For 10 crystals that contain oxygen, the table gives the elastic constant C11 and elastic constant C44 that MACE-MPA-0 calculations in MACE 0.3.16 yield.

```
crystal                C11 (GPa)  C44 (GPa)
Sr2GaAgO4 (P4/mmm)        161.91       14.7
Mg3Pb2As2O2 (I4/mmm)      110.19       29.9
Ba3Zn3As2TeO14 (P321)      96.52       35.8
Zr8O13 (R-3)              180.27       40.6
Sr2WO4 (I4/mmm)           229.68       46.8
NaTe2O6 (Fd-3m)           138.11       56.4
HfCd2SnO6 (P4/m)          229.24       64.0
Sr3HfSnO7 (I4mm)          255.33       64.2
Sc2CdO4 (spinel)          171.42       72.6
ScCrO3 (R32)              313.48       95.7
```

In most cases, a crystal with a higher elastic constant C44 also shows a higher elastic constant C11. The tendency does not hold for Sc2CdO4 and Sr2WO4. Although Sc2CdO4 has a higher elastic constant C44 (72.6 GPa against 46.8 GPa), its elastic constant C11 is lower than that of Sr2WO4 (171.42 GPa against 229.68 GPa). Ba3Zn3As2TeO14 and Sr2GaAgO4 also break the tendency: Ba3Zn3As2TeO14 has the higher elastic constant C44, 35.8 GPa against 14.7 GPa, but its elastic constant C11 of 96.52 GPa is lower than the 161.91 GPa of Sr2GaAgO4.